### Distance to the site's neighbours and change in volume per atom across lanthanum-doped crystals

The table below collects the distance to the site's neighbours and change in volume per atom for 7 lanthanum-doped crystals, computed with PBEsol in the unnamed code.

```
crystal  crystal structure                      defect  mean distance to neighbours (Å)  change in volume (%)
BaB6                 Pm-3m  La-doped, cell of 56 atoms                             3.09                  -1.1
Nb                     bcc  La-doped, cell of 32 atoms                             2.91                   1.3
W                      bcc  La-doped, cell of 32 atoms                             2.78                   1.5
SrCaO4                  C2  La-doped, cell of 54 atoms                             2.46                   1.5
NbN                WC type  La-doped, cell of 36 atoms                             2.39                   2.9
MoN               P6_3/mmc  La-doped, cell of 32 atoms                             2.38                   3.8
TiN              rock salt  La-doped, cell of 54 atoms                             2.32                   3.3
```

Nothing in the table has a change in volume per atom above that of La-doped MoN, 3.8 %, or below that of La-doped BaB6, -1.1 %. Most of the time, the crystal with the larger distance to the site's neighbours is the one with the smaller change in volume per atom.

Take La-doped MoN and La-doped TiN, though. The distance to the site's neighbours of La-doped MoN is larger, 2.38 Å to 2.32 Å, but its change in volume per atom, at 3.8 %, is larger than the 3.3 % of La-doped TiN. If we take just the 3 crystals that contain nitrogen, their change in volume per atom averages 3.3 %, against 0.8 % for the other crystals.